Computed density of states near the Fermi level and defect formation energy, point defects in crystals that contain copper

Calculated density of states near the Fermi level and defect formation energy for 10 point defects in crystals that contain copper are tabulated here. Method: PBE, program: VASP.

| crystal | crystal structure | defect | DOS within 0.4 eV of the Fermi level (states/eV per atom) | defect formation energy (eV) |
|---|---|---|---|---|
| Al3CuPt | P-3m1 | Pt interstitial, cell of 31 atoms | 0.21 | -1.659 |
| CuAu6 | R-3m | Au interstitial, cell of 29 atoms | 0.29 | 2.203 |
| ZrHfCu2Si4 | P4mm | N interstitial, cell of 33 atoms | 0.30 | 0.387 |
| Al2CuRh | P4/mmm | Rh-on-Cu antisite, cell of 32 atoms | 0.34 | -1.723 |
| Cu3AgPt | R3m | Ag-on-Pt antisite, cell of 35 atoms | 0.35 | 0.623 |
| Al4CuRu | R-3m | Ru vacancy, cell of 23 atoms | 0.40 | 1.660 |
| TiAl4Cu | I-4m2 | Ti vacancy, cell of 23 atoms | 0.41 | 1.554 |
| Mg3Cu3As4 | P-43m | Mg interstitial, cell of 41 atoms | 0.42 | -2.151 |
| Cu2SeS | P3m1 | Se vacancy (site 1 of 3), cell of 35 atoms | 0.43 | 1.573 |
| CuPt3 | Cu3Au type | Cu-on-Pt antisite, cell of 32 atoms | 0.89 | 0.613 |

This table shows no consistent relation between the defect formation energy and the density of states near the Fermi level. The Au interstitial in CuAu6 has the highest defect formation energy (2.203 eV), the Mg interstitial in Mg3Cu3As4 the lowest (-2.151 eV). The Ag-on-Pt antisite in Cu3AgPt (defect formation energy 0.623 eV, density of states near the Fermi level 0.35 states/eV per atom) and the Cu-on-Pt antisite in CuPt3 (defect formation energy 0.613 eV, density of states near the Fermi level 0.89 states/eV per atom) match in defect formation energy but not in density of states near the Fermi level.

For each defect: neutral charge, atoms added or removed via the pure elements.